## Results for lithium interstitials: maximum shift of a host atom and defect formation energy

For 10 lithium interstitials, the table gives the maximum shift of a host atom and defect formation energy, all calculated in UPET at the PET-OMat-S+D3(BJ) level.

```
crystal	crystal structure	defect	max. shift of a host atom (Å)	defect formation energy (eV)
Al2AsP	R3m	Li interstitial, cell of 29 atoms	0.056	-0.447
GaAlP2	R3m	Li interstitial, cell of 33 atoms	0.075	-0.375
WMoSeS3	P3m1	Li interstitial, cell of 25 atoms	0.060	-1.375
Si3N4	P6_3/m	Li interstitial, cell of 43 atoms	0.070	-0.629
Te	P3_121	Li interstitial, cell of 28 atoms	0.196	-0.741
Sc7InN8	C2/m	Li interstitial, cell of 33 atoms	0.310	2.323
In2CdTe4	I-4	Li interstitial, cell of 36 atoms	0.262	-1.345
Se	P3_121	Li interstitial, +3% biaxial strain in the (0001) plane, cell of 28 atoms	0.259	-1.240
Ge2SiN4	I-42d	Li interstitial, cell of 29 atoms	0.195	1.143
Li7SbO6	R3	Li interstitial, cell of 29 atoms	2.030	-0.699
```

Knowing the maximum shift of a host atom of a crystal here doesn't tell you much about its defect formation energy. The largest maximum shift of a host atom in the table belongs to the Li interstitial in Li7SbO6, at 2.030 Å, and the smallest maximum shift of a host atom belongs to the Li interstitial in Al2AsP, at 0.056 Å. These are neutral defects, with energies given for exchange of atoms with the pure elements.